## Maximum shift of a host atom and density of states near the Fermi level of point defects in crystals that contain aluminium

The data set contains 10 point defects in crystals that contain aluminium. For each, the maximum shift of a host atom and density of states near the Fermi level were calculated with PBE, using CP2K.

| crystal | crystal structure | defect | max. shift of a host atom (Å) | DOS within 0.4 eV of the Fermi level (states/eV per atom) |
|---|---|---|---|---|
| LaAlRu | Imma | Ru vacancy, +2.25% biaxial strain in the (001) plane, cell of 23 atoms | 0.24 | 0.7 |
| CaAl2 | cubic Laves | Ca vacancy, cell of 23 atoms | 0.23 | 0.5 |
| SrAl4 | I4/mmm | Al vacancy (4-fold site), cell of 24 atoms | 0.21 | 0.3 |
| Al3Ni | Cmmm | Al vacancy (next to 10 Al and 2 Ni), cell of 31 atoms | 0.20 | 0.4 |
| TiNb2Al9 | C2/m | Nb vacancy, cell of 35 atoms | 0.16 | 0.3 |
| ZnAl6Pd | Pmmm | O interstitial, cell of 33 atoms | 0.14 | 0.3 |
| AlGaNi2 | Heusler | Al-on-Ni antisite, cell of 32 atoms | 0.11 | 0.4 |
| ScAl2 | cubic Laves | Al-on-Sc antisite, cell of 24 atoms | 0.11 | 0.5 |
| TiAl4Cu | Cmmm | Al-on-Cu antisite, cell of 24 atoms | 0.07 | 0.5 |
| VAl | WC type | Al-on-V antisite, cell of 36 atoms | 0.06 | 0.8 |

The maximum shift of a host atom does not follow the density of states near the Fermi level in any evident way within this set.